Debye temperature, density and minimum optical phonon frequency of crystals that contain nickel

Below are 8 crystals that contain nickel with their Debye temperature, density and minimum optical phonon frequency, all computed with PET-OMat-S using UPET.

| crystal | structure | elastic Debye temperature (K) | density (g/cm³) | min. optical phonon at Γ (cm⁻¹) |
|---|---|---|---|---|
| Y2MgNiAu | Cmmm | 225 | 6.9 | 48 |
| CoNiPt2 | Pmmm | 342 | 15.8 | 81 |
| CoNiPtSi6 | Imm2 | 361 | 6.3 | 95 |
| Ni3Pd | P-6m2 | 372 | 9.7 | 73 |
| NiCu4 | C2/m | 378 | 9.0 | 140 |
| TiNi3Ru3W | Pmm2 | 452 | 11.3 | 115 |
| Ni3Ru | R-3m | 471 | 9.8 | 100 |
| NiSi | Pnma | 471 | 5.9 | 157 |

Ni3Pd and NiCu4 have nearly the same Debye temperature (372 K and 378 K) but clearly different minimum optical phonon frequencies (73 cm⁻¹ and 140 cm⁻¹). Sorting by Debye temperature roughly sorts by minimum optical phonon frequency as well, with higher minimum optical phonon frequencies mostly among crystals of higher Debye temperature. Not every pair fits. Although the Debye temperature of Ni3Ru is higher than that of NiCu4 (471 K, 378 K), its minimum optical phonon frequency, 100 cm⁻¹, is lower than the 140 cm⁻¹ of NiCu4.